# Shear modulus, maximum zone-centre phonon frequency without LO shift, density and formation energy across crystals that contain calcium

Each row is one of 8 crystals that contain calcium. The columns give shear modulus, maximum zone-centre phonon frequency without LO shift, density and formation energy. Every value was calculated with PET-MAD-S 1.6, using UPET.

| crystal | structure | shear modulus (GPa) | max. phonon at Γ, no LO shift (cm⁻¹) | density (g/cm³) | formation energy (eV/atom) |
|---|---|---|---|---|---|
| CaCdBiF | P4/nmm | 20 | 221.55 | 6.94 | -1.76 |
| CaLa2Se4 | I-42d | 29 | 187.16 | 5.66 | -2.33 |
| CaCuAs | P-62m | 40 | 285.37 | 5.23 | -0.85 |
| BaCaPd2Si2 | Pmm2 | 22 | 347.08 | 5.20 | -0.71 |
| CaGa2Sb2 | R-3m | 26 | 254.83 | 5.01 | -0.56 |
| BaCa2Sb2 | P-3m1 | 19 | 185.34 | 3.92 | -1.30 |
| Ca6As3P | R-3m | 20 | 269.10 | 2.59 | -1.09 |
| CaCl2 | fluorite | 15 | 200.45 | 2.45 | -2.71 |

The formation energy spans from -2.71 eV/atom for CaCl2 to -0.56 eV/atom for CaGa2Sb2. The trend is positive. A higher formation energy usually comes with a higher maximum zone-centre phonon frequency without LO shift. CaGa2Sb2 goes against this trend. Its formation energy is higher than that of CaCuAs, -0.56 eV/atom against -0.85 eV/atom. Yet its maximum zone-centre phonon frequency without LO shift is lower, 254.83 cm⁻¹ against 285.37 cm⁻¹.